For 6 point defects in crystals that contain selenium, the change in volume per atom, distance to the site's neighbours and substitution energy were calculated with PBEsol in the unnamed plane-wave code and are given in the table.

| crystal | crystal structure | defect | change in volume (%) | mean distance to neighbours (Å) | substitution energy (eV) |
|---|---|---|---|---|---|
| Ni2SeS | P-6m2 | B-doped, cell of 36 atoms | -1.297 | 2.0007 | 0.93 |
| ScZrAgSe4 | Imma | N-doped, cell of 56 atoms | -2.005 | 2.1113 | 1.02 |
| InCuSe2 | I-42d | Be-doped, cell of 32 atoms | -0.327 | 2.2552 | 0.00 |
| MgSe | zinc blende | Ni-doped, cell of 54 atoms | -0.967 | 2.3924 | 3.32 |
| ZnAlGaSe4 | I-4 | Cd-doped, cell of 35 atoms | 0.327 | 2.6079 | 1.31 |
| AlAgSeS | R3m | Sb-doped, +3% biaxial strain in the (0001) plane, cell of 28 atoms | 1.306 | 2.6959 | 1.07 |

Among these crystals, the distance to the site's neighbours is largest for Sb-doped AlAgSeS (2.6959 Å) and smallest for B-doped Ni2SeS (2.0007 Å). Most crystals with a larger distance to the site's neighbours also show a larger change in volume per atom. Compared with B-doped Ni2SeS, N-doped ScZrAgSe4 goes against the tendency. Its distance to the site's neighbours is larger (2.1113 Å against 2.0007 Å), but its change in volume per atom is smaller (-2.005 % against -1.297 %). Defect energies are computed for neutral defects. The atoms involved are exchanged with the pure elements.